Results for crystals of space group P6_3mc: formation energy, band gap and mean nearest-neighbour distance

Collected below are the formation energy, band gap and mean nearest-neighbour distance of 15 crystals of space group P6_3mc, obtained from r2SCAN calculations carried out with VASP. As for the mean atomic mass, it follows from the formula alone and is not a product of the calculations.

<table>
<tr><th>crystal</th><th>mean atomic mass (u)</th><th>formation energy (eV/atom)</th><th>band gap (eV)</th><th>mean nearest-neighbour distance (Å)</th></tr>
<tr><td>YAuSn</td><td>134.86</td><td>−0.931</td><td>0.00</td><td>2.87</td></tr>
<tr><td>RuMoCN</td><td>55.76</td><td>0.161</td><td>0.00</td><td>2.05</td></tr>
<tr><td>HfCuSn</td><td>120.25</td><td>−0.292</td><td>0.00</td><td>2.68</td></tr>
<tr><td>MoSiC2</td><td>37.01</td><td>0.211</td><td>0.00</td><td>1.93</td></tr>
<tr><td>VRuCN</td><td>44.51</td><td>−0.190</td><td>0.00</td><td>1.99</td></tr>
<tr><td>SrSnSe3</td><td>88.65</td><td>−0.959</td><td>0.00</td><td>2.77</td></tr>
<tr><td>WMo3N4</td><td>65.96</td><td>−0.479</td><td>0.00</td><td>2.14</td></tr>
<tr><td>In4PN3</td><td>66.53</td><td>−0.097</td><td>0.00</td><td>2.22</td></tr>
<tr><td>ScAuGe</td><td>104.85</td><td>−0.801</td><td>0.00</td><td>2.68</td></tr>
<tr><td>TaC</td><td>96.48</td><td>−0.230</td><td>0.00</td><td>2.08</td></tr>
<tr><td>LuAuGe</td><td>148.19</td><td>−0.835</td><td>0.00</td><td>2.73</td></tr>
<tr><td>HfC</td><td>95.25</td><td>−0.629</td><td>1.08</td><td>2.15</td></tr>
<tr><td>ZnO</td><td>40.69</td><td>−1.657</td><td>1.17</td><td>1.98</td></tr>
<tr><td>BaPtO3</td><td>76.08</td><td>−1.745</td><td>2.32</td><td>2.18</td></tr>
<tr><td>Sc2BN3</td><td>23.79</td><td>−1.150</td><td>2.39</td><td>1.83</td></tr>
</table>

Crystals with a larger mean nearest-neighbour distance tend to have a higher mean atomic mass as well. A comparison of In4PN3 with TaC runs the other way. With 2.22 Å against 2.08 Å, the mean nearest-neighbour distance of In4PN3 is larger, while its mean atomic mass, 66.53 u against 96.48 u, is lower. A close match in mean nearest-neighbour distance does not guarantee a similar mean atomic mass. For SrSnSe3 and LuAuGe, the mean nearest-neighbour distance is 2.77 Å and 2.73 Å, whereas the mean atomic mass is 88.65 u and 148.19 u. No crystal in the table exceeds YAuSn in mean nearest-neighbour distance (2.87 Å), and none falls below Sc2BN3 (1.83 Å).